Copper-doped crystals: maximum gap near the Fermi level, distance to the site's neighbours and maximum atomic spin moment

We calculated the maximum gap near the Fermi level, distance to the site's neighbours and maximum atomic spin moment of 10 copper-doped crystals with PBEsol in the unnamed plane-wave code, and the table summarizes the results.

| crystal | crystal structure | defect | max. gap near the Fermi level (eV) | mean distance to neighbours (Å) | max. spin moment of an atom (μB) |
|---|---|---|---|---|---|
| Ta2NiO6 | P4_2/mnm | Cu-doped, cell of 36 atoms | 0.436 | 2.0853 | 1.565 |
| LaAlO3 | R-3c | Cu-doped, cell of 70 atoms | 2.788 | 1.9564 | 0.952 |
| In2O3 | R-3c | Cu-doped, cell of 30 atoms | 0.615 | 2.0556 | 0.898 |
| KMgF3 | cubic perovskite | Cu-doped, cell of 40 atoms | 4.440 | 2.0139 | 0.754 |
| Mg3ZnO4 | Pm-3m | Cu-doped, cell of 32 atoms | 1.517 | 2.1332 | 0.605 |
| TiZnO3 | R3c | Cu-doped, cell of 40 atoms | 1.565 | 2.0881 | 0.591 |
| GeO2 | Pbcn | Cu-doped, cell of 24 atoms | 1.524 | 1.9353 | 0.491 |
| ZnGeN2 | Pna2_1 | Cu-doped, cell of 32 atoms | 1.275 | 2.0211 | 0.457 |
| TiO2 | I4_1/amd | Cu-doped, cell of 54 atoms | 1.476 | 1.9236 | 0.412 |
| HfO2 | Pca2_1 | Cu-doped, cell of 24 atoms | 3.627 | 2.1453 | 0.311 |

We see no clear trend connecting the maximum atomic spin moment to the maximum gap near the Fermi level here. Cu-doped Ta2NiO6 has the largest maximum atomic spin moment in the table (1.565 μB), and Cu-doped HfO2 the smallest (0.311 μB).